**Table of substitution energy and density of states near the Fermi level for indium-doped crystals**

The table below gives the substitution energy and density of states near the Fermi level of 10 indium-doped crystals, calculated with HSE06 in the unnamed code.

| crystal | crystal structure | defect | substitution energy (eV) | DOS within 0.4 eV of the Fermi level (states/eV per atom) |
|---|---|---|---|---|
| Ir5Sn7 | I4mm | In-doped, cell of 36 atoms | 0.399 | 0.301 |
| MgGa3Ni4 | R-3m | In-doped, cell of 32 atoms | 0.796 | 0.295 |
| Ca2CuO3 | Immm | In-doped, cell of 30 atoms | 0.318 | 0.111 |
| TaGe2 | P6_222 | In-doped, cell of 27 atoms | 0.861 | 0.261 |
| Sc4GaPt3 | R-3m | In-doped, cell of 32 atoms | 0.471 | 0.433 |
| Ti3AlC | Pm-3m | In-doped, cell of 35 atoms | 0.168 | 0.450 |
| Pd5SnP | P4/mmm | In-doped, cell of 28 atoms | -0.339 | 0.280 |
| TaC | rock salt | In-doped, cell of 54 atoms | 5.146 | 0.225 |
| Ba3Al3Ga2 | P6_3/mmc | In-doped, cell of 32 atoms | 0.071 | 0.341 |
| Hf2Ge | I4/mcm | In-doped, cell of 24 atoms | 2.113 | 0.344 |

Judged from this table, density of states near the Fermi level and substitution energy are not related in any obvious manner. The values of substitution energy span the interval between In-doped Pd5SnP, with -0.339 eV, and In-doped TaC, with 5.146 eV. Each defect is neutral. Its energy is given for exchange of atoms with the pure elements.